The following table holds calculated electron affinity and ionisation energy for 13 films with (11-20) faces. We run all calculations with PBEsol in CP2K 2026.2. We take the structures from an earlier relaxation with r2SCAN.

```
crystal             crystal structure    film  electron affinity (eV)  ionisation energy (eV)
PdAs2O6(11-20)                  P-31m   9.8 Å                    6.53                   6.666
MgHfIn2O6(11-20)                P-3m1   5.2 Å                    3.88                   5.613
In3P2N(11-20)                    P3m1   3.9 Å                    3.97                   5.588
Al5As3P2(11-20)                   R3m   5.9 Å                    5.25                   5.522
Al4GaSb2As3(11-20)                R3m   4.2 Å                    3.74                   5.376
Al2PN(11-20)                      R3m   5.2 Å                    4.54                   5.335
GaInAs2(11-20)                   P3m1   6.2 Å                    4.37                   5.256
Cd2SeS(11-20)                    R-3m   7.8 Å                    4.96                   5.085
ScGaN2(11-20)                    P3m1  10.1 Å                    2.47                   4.342
SrCaCu2P2(11-20)                P-3m1   6.0 Å                    3.56                   3.978
Li5NCl2(11-20)                   R-3m   9.0 Å                    2.00                   3.710
ScTaN2(11-20)                P6_3/mmc   6.1 Å                    3.45                   3.474
BaSrO2(11-20)                   P-6m2   3.6 Å                    0.84                   1.984
```

PdAs2O6(11-20) shows the highest ionisation energy in the table, at 6.666 eV, while BaSrO2(11-20) has the lowest, at 1.984 eV. Crystals with a larger electron affinity mostly have a higher ionisation energy as well. One departure is seen for Cd2SeS(11-20), whose electron affinity of 4.96 eV is larger than the 3.88 eV of MgHfIn2O6(11-20), while its ionisation energy of 5.085 eV is lower than the 5.613 eV of MgHfIn2O6(11-20). A further case is Al2PN(11-20), which has a larger electron affinity than In3P2N(11-20) (4.54 eV and 3.97 eV) but an ionisation energy that is lower than the one for In3P2N(11-20) (5.335 eV versus 5.588 eV). On average, the ionisation energy comes to 5.705 eV for the 4 crystals that contain arsenic and to 4.345 eV for the rest.